This data set contains 6 crystals of space group Fm-3m. For each, VASP 6.6.1 with SOGGA provides the calculated Fermi velocity, density of states near the Fermi level and lattice parameter a.

<table>
<tr><th>crystal</th><th>mean Fermi velocity (×10⁵ m/s)</th><th>DOS within 0.2 eV of the Fermi level (states/eV per atom)</th><th>a (Å)</th></tr>
<tr><td>V3W</td><td>4.476</td><td>1.3</td><td>6.0088</td></tr>
<tr><td>Nb3Ru</td><td>5.399</td><td>0.6</td><td>6.3630</td></tr>
<tr><td>Nb3Mo</td><td>5.953</td><td>1.0</td><td>6.4392</td></tr>
<tr><td>Nb3W</td><td>6.108</td><td>1.0</td><td>6.4535</td></tr>
<tr><td>Ta3W</td><td>6.454</td><td>1.0</td><td>6.4782</td></tr>
<tr><td>TaNb3</td><td>5.416</td><td>1.4</td><td>6.5321</td></tr>
</table>

The table's highest Fermi velocity belongs to Ta3W (6.454 ×10⁵ m/s), its lowest to V3W (4.476 ×10⁵ m/s). The lattice parameter a and the Fermi velocity tend to rise together: a larger lattice parameter a usually comes with a higher Fermi velocity. Compare TaNb3 with Nb3W: TaNb3 has a larger lattice parameter a (6.5321 Å against 6.4535 Å), and still its Fermi velocity is lower (5.416 ×10⁵ m/s against 6.108 ×10⁵ m/s).